Calculated lattice parameter a, formation energy and density for crystals of space group P-3m1 that contain sulfur

The table below lists the lattice parameter a, formation energy and density of 19 crystals of space group P-3m1 that contain sulfur, calculated with rev-vdW-DF2 in Quantum ESPRESSO. Unlike the other columns, the mean atomic mass is not calculated but simply read off from the formula.

\begin{tabular}{lrrrr}
\hline
crystal & a (Å) & formation energy (eV/atom) & mean atomic mass (u) & density (g/cm³) \\
\hline
ReSeS & 3.184 & -0.26 & 99.08 & 8.83 \\
W2SeS3 & 3.203 & -0.87 & 90.47 & 8.05 \\
WSeS & 3.239 & -0.76 & 98.29 & 8.32 \\
TiTaS4 & 3.370 & -1.33 & 59.51 & 5.22 \\
ZrTiS4 & 3.535 & -1.57 & 44.56 & 3.57 \\
WSn2S6 & 3.545 & -0.48 & 68.18 & 5.34 \\
HfPtS4 & 3.594 & -1.11 & 83.64 & 6.76 \\
Al2Ge2S5 & 3.625 & -0.77 & 39.95 & 3.48 \\
HfSnS4 & 3.658 & -1.12 & 70.91 & 5.18 \\
As4SeS & 3.706 & -0.05 & 68.45 & 5.25 \\
Zr2Se3S & 3.741 & -1.46 & 75.24 & 5.08 \\
Ga2Pb2S5 & 3.772 & -0.56 & 79.35 & 6.02 \\
Sc2GeSb2S7 & 3.810 & -1.03 & 52.54 & 3.89 \\
Mg2Al2Te2S3 & 3.954 & -1.09 & 50.44 & 3.47 \\
Mg2Ga2Te2S3 & 3.961 & -0.94 & 59.94 & 4.12 \\
GeSb4S4 & 4.001 & -0.25 & 76.43 & 5.08 \\
Mg2In2Te2S3 & 4.071 & -0.87 & 69.96 & 4.41 \\
Bi4SeS & 4.173 & -0.19 & 157.83 & 8.71 \\
GeBi4Te6S & 4.333 & -0.25 & 142.18 & 7.30 \\
\hline
\end{tabular}

The table suggests that the mean atomic mass generally follows the density: crystals whose density is higher mostly have a mean atomic mass that is higher too. WSn2S6 is one case that doesn't fit. Its density of 5.34 g/cm³ is higher than the 5.08 g/cm³ of GeSb4S4. Its mean atomic mass of 68.18 u is lower than the 76.43 u of GeSb4S4. Although the atoms of GeSb4S4 are heavier, it is the less dense of the two, because they take up more room: 24.973 Å³ per atom against 21.196 Å³ for WSn2S6. Since density is the mean atomic mass divided by the volume per atom, this larger volume accounts for the result. Another case of this kind is TiTaS4 set beside Mg2In2Te2S3: the density of TiTaS4 is higher (5.22 g/cm³ versus 4.41 g/cm³), whereas its mean atomic mass is lower, 59.51 u against 69.96 u for Mg2In2Te2S3. The atoms of Mg2In2Te2S3 occupy more room than those of TiTaS4, at 26.361 Å³ per atom against 18.943 Å³. Because density equals mean atomic mass divided by volume per atom, this is why Mg2In2Te2S3 is less dense even though its atoms are heavier. In the table, ReSeS has the highest density and Mg2Al2Te2S3 the lowest, with values of 8.83 g/cm³ and 3.47 g/cm³ respectively. Compare ReSeS with Bi4SeS: their density is almost the same, 8.83 g/cm³ against 8.71 g/cm³, while their mean atomic mass stands well apart, 99.08 u against 157.83 u. In the series Mg2Al2Te2S3 3.47 g/cm³, Mg2Ga2Te2S3 4.12 g/cm³, Mg2In2Te2S3 4.41 g/cm³, only one element changes, moving down a group of the periodic table, and the density rises at every step.